Elastic constant C12, elastic constant C11, density and formation energy across crystals of four elements

Table below has 9 crystals of four elements. Columns: elastic constant C12, elastic constant C11, density and formation energy. All values calculated with SevenNet-l3i5+D3(BJ) in SevenNet 0.13.0.

| crystal | C12 (GPa) | C11 (GPa) | density (g/cm³) | formation energy (eV/atom) |
|---|---|---|---|---|
| Rb2KAsCl6 (Fm-3m) | 6 | 47.91 | 2.614 | -1.6011 |
| AlCuNCl (P3m1) | 107 | 222.73 | 4.253 | -0.8122 |
| Li2TaOF5 (P3_1) | 29 | 96.09 | 5.136 | -3.1264 |
| BaMgTeSe (R3m) | 37 | 66.82 | 5.143 | -1.4468 |
| AlGaCu2O4 (P-3m1) | 80 | 249.40 | 5.686 | -1.7197 |
| InBiPCl (R3m) | 26 | 52.28 | 5.978 | -0.4056 |
| SiGeSn2O8 (I-4) | 185 | 329.38 | 6.292 | -1.8718 |
| Sr2HfTiO6 (P4mm) | 110 | 287.31 | 6.303 | -3.3369 |
| MgCdSn2O6 (R3) | 129 | 262.08 | 6.341 | -1.8448 |

Trend: higher elastic constant C12, higher elastic constant C11. It holds for most rows, not all. AlCuNCl is an exception with respect to AlGaCu2O4. Its elastic constant C12 is higher (107 GPa against 80 GPa), but its elastic constant C11 is lower (222.73 GPa against 249.40 GPa).